### Table of density and isotopically pure lattice thermal conductivity at 300 K for crystals that contain oxygen

For each of 11 crystals that contain oxygen, the table records the density and isotopically pure lattice thermal conductivity at 300 K as calculated with PET-OMat-S+D3(BJ) in UPET.

```
crystal    structure  density (g/cm³)  lattice thermal conductivity at 300 K, single isotopes (W/(m K))
TiGeO4        I4_1/a              5.3                                                                 5
LuBi2BrO4     P4/mmm              9.1                                                                 6
SiO2          P3_221              2.6                                                                 7
TiO2        I4_1/amd              3.8                                                                 9
HfGeO4        I4_1/a              8.4                                                                11
ZrGeO4        I4_1/a              6.0                                                                11
CaSb2O6        P-31m              5.2                                                                12
Zn3CdO4        P-4m2              5.9                                                                16
GeO2        I4_1/amd              5.4                                                                29
CoAgO2      P6_3/mmc              7.6                                                                77
SiO2          rutile              4.2                                                                82
```

The isotopically pure lattice thermal conductivity at 300 K ranges from 5 W/(m K) for TiGeO4 to 82 W/(m K) for SiO2 (rutile). No consistent connection between the density and the isotopically pure lattice thermal conductivity at 300 K can be seen among these crystals.